## Net spin moment per atom and band gap in crystals that contain chlorine

This table gives calculated values of the net spin moment per atom and band gap for 12 crystals that contain chlorine. The calculations were carried out with r2SCAN+rVV10 in the unnamed plane-wave code. Before these calculations, the structures had been relaxed with rVV10. The mean atomic mass is derived from the composition given by the formula, not from any calculation.

```
crystal,net moment per atom (μB),mean atomic mass (u),band gap (eV)
MnZnCl4 (C2/m),0.833,44,2.87
VCl2 (CdI2 type),1.000,41,2.31
CoCl2 (CdI2 type),1.000,43,1.55
VCl3 (R-3),0.000,39,0.00
MnCl2 (R-3m),0.000,42,3.13
MoCl3 (C2/m),0.000,51,2.09
MnNiBr2Cl2 (C2/m),1.167,57,1.19
MnCl3 (R3),0.250,40,0.25
TiCl2 (CdI2 type),0.661,40,0.00
Cd2FeBr5Cl (P3m1),0.444,80,0.00
CdNiCl4 (C2/m),0.333,52,2.48
Cr3InCl4O4 (Pmm2),0.750,40,1.63
```

No clear connection between the mean atomic mass and the band gap can be seen among these crystals.